The table below lists the lattice parameter a, longitudinal speed of sound, band gap and elastic constant C11 of 12 crystals with the rock-salt structure, all calculated with rev-vdW-DF2 in CP2K.

| crystal | a (Å) | longitudinal speed of sound (km/s) | band gap (eV) | C11 (GPa) |
|---|---|---|---|---|
| CsF | 6.0465 | 2.974 | 5.239 | 51.6 |
| RbF | 5.6682 | 3.570 | 5.516 | 63.5 |
| KF | 5.3414 | 4.788 | 6.044 | 74.0 |
| BaTe | 7.0369 | 3.271 | 1.506 | 75.7 |
| SrTe | 6.6885 | 3.645 | 1.646 | 84.0 |
| CaTe | 6.3583 | 4.115 | 1.468 | 91.6 |
| NaF | 4.6550 | 5.542 | 6.322 | 102.5 |
| SrO | 5.1954 | 5.850 | 3.373 | 176.1 |
| InN | 4.7187 | 5.943 | 0.000 | 264.2 |
| AlN | 4.0660 | 11.592 | 4.444 | 422.9 |
| ZrC | 4.6893 | 8.318 | 0.000 | 490.2 |
| ZrN | 4.5964 | 8.038 | 0.000 | 560.1 |

At 560.1 GPa, the elastic constant C11 of ZrN is highest among these crystals, and at 51.6 GPa, that of CsF is lowest. On the whole, the elastic constant C11 follows the longitudinal speed of sound, with crystals of higher longitudinal speed of sound mostly showing a higher elastic constant C11.

A counterexample is provided by KF, whose longitudinal speed of sound of 4.788 km/s is higher than the 3.645 km/s of SrTe, while its elastic constant C11 of 74.0 GPa is lower than that of SrTe, which is 84.0 GPa. Another such case concerns AlN and ZrN. Of the two, AlN has the higher longitudinal speed of sound, 11.592 km/s as opposed to 8.038 km/s. Even so, its elastic constant C11 is lower, with 422.9 GPa for AlN and 560.1 GPa for ZrN. For CaTe 91.6 GPa, SrTe 84.0 GPa, BaTe 75.7 GPa, each step down the group of the varying element lowers the elastic constant C11.